## Density of states near the Fermi level and distance to the site's neighbours, calculated for point defects in crystals that contain indium

This brief covers 8 point defects in crystals that contain indium. Their density of states near the Fermi level and distance to the site's neighbours were calculated with r2SCAN, run in VASP 6.6.1.

| crystal | crystal structure | defect | DOS within 0.4 eV of the Fermi level (states/eV per atom) | mean distance to neighbours (Å) |
|---|---|---|---|---|
| In6PN5 | P3m1 | 5.56% Sn | 0.1 | 2.12 |
| In4SbAs2N | Pmm2 | 12.5% C | 0.1 | 2.20 |
| InB3P4 | P-4m2 | 12.5% Se | 0.2 | 2.18 |
| BaAl2In2 | Imm2 | 25% Si | 0.3 | 2.81 |
| Sr2InPd2 | C2/c | 25% Pb | 0.4 | 2.85 |
| AgInTe2 | R-3m | Hg-doped, cell of 28 atoms | 0.4 | 3.08 |
| La2In8Co | P4/mmm | 6.25% Pb | 0.5 | 3.37 |
| Ti2In5 | P4/mbm | 25% Zr | 0.6 | 3.09 |

On the whole, the distance to the site's neighbours rises with the density of states near the Fermi level. For InB3P4 with 12.5% Se and In4SbAs2N with 12.5% C the order is different: InB3P4 with 12.5% Se has the higher density of states near the Fermi level (0.2 states/eV per atom versus 0.1 states/eV per atom), while its distance to the site's neighbours (2.18 Å) is smaller than that of In4SbAs2N with 12.5% C (2.20 Å).